The table below lists the elastic constant C11 and shear modulus of 15 crystals of three elements, all calculated with PET-OMat-S in UPET.

```
crystal,C11 (GPa),shear modulus (GPa)
Mg2AsBr (R3m),56,8.9
Cu2PbS2 (I4/mmm),106,10.2
Ge2Pb3C (I-4m2),67,18.3
SnSeS (R3m),69,23.8
Li2LaPb (Heusler),77,24.7
AgPdSn (I4/mmm),120,27.8
Ta6GaPb (Pm-3),242,36.7
ThCoSn (P-62m),159,48.3
CoW2Si (F-43m),290,55.6
Co2AuSn (P4/mmm),229,61.5
MnCo3Ni (R3m),300,98.1
Zr2PN (R-3m),297,103.7
Lu3InN4 (P4/mmm),330,119.3
CrWN (P4/nmm),474,129.9
VIr6Re (P-6m2),636,195.8
```

If we compare the shear modulus with the elastic constant C11, we find that the two rise together for the most part. The tendency does not always hold. For SnSeS the shear modulus is 23.8 GPa, for Cu2PbS2 it is 10.2 GPa. The elastic constant C11 of SnSeS is 69 GPa, which is lower than the 106 GPa of Cu2PbS2.